Crystals that contain cadmium and their calculated density and mean nearest-neighbour distance

Calculated density and mean nearest-neighbour distance for 12 crystals that contain cadmium are given in the table. The calculations used r2SCAN as implemented in the unnamed code. Note that the mean atomic mass column comes from the chemical formula, not from the calculations.

| crystal | structure | mean atomic mass (u) | density (g/cm³) | mean nearest-neighbour distance (Å) |
|---|---|---|---|---|
| Mg2CdO3 | P-3m1 | 34.8 | 5.486 | 2.1575 |
| GaCdCuS3 | Cm | 57.0 | 4.579 | 2.3142 |
| CdCu2SiSe4 | Aem2 | 72.9 | 5.309 | 2.3632 |
| CdGeAsP | R3m | 72.7 | 4.925 | 2.4473 |
| ZnCd3HgS5 | Cm | 76.3 | 5.236 | 2.4623 |
| Cd2HgS3 | Imm2 | 86.9 | 5.640 | 2.5479 |
| Cd2Sn2AsP3 | Fmm2 | 78.8 | 5.005 | 2.5562 |
| ZnCd2Se3 | I2_12_12_1 | 87.9 | 6.126 | 2.5856 |
| ZrCdCu2Te4 | Aem2 | 105.1 | 5.754 | 2.6197 |
| Cd3Te2Se | Imm2 | 111.9 | 5.632 | 2.7210 |
| Mg2ZnCd2Te5 | R3m | 97.7 | 4.870 | 2.7606 |
| CdAg5Ge2 | Pmm2 | 99.6 | 9.251 | 2.8584 |

- There is a general tendency for the mean atomic mass to be higher in crystals whose mean nearest-neighbour distance is larger, with some departures.
- One departure from the trend: Mg2ZnCd2Te5 has a larger mean nearest-neighbour distance than ZrCdCu2Te4 (2.7606 Å versus 2.6197 Å), while its mean atomic mass is lower (97.7 u versus 105.1 u).
- The largest mean nearest-neighbour distance in the table belongs to CdAg5Ge2 (2.8584 Å), and the smallest to Mg2CdO3 (2.1575 Å).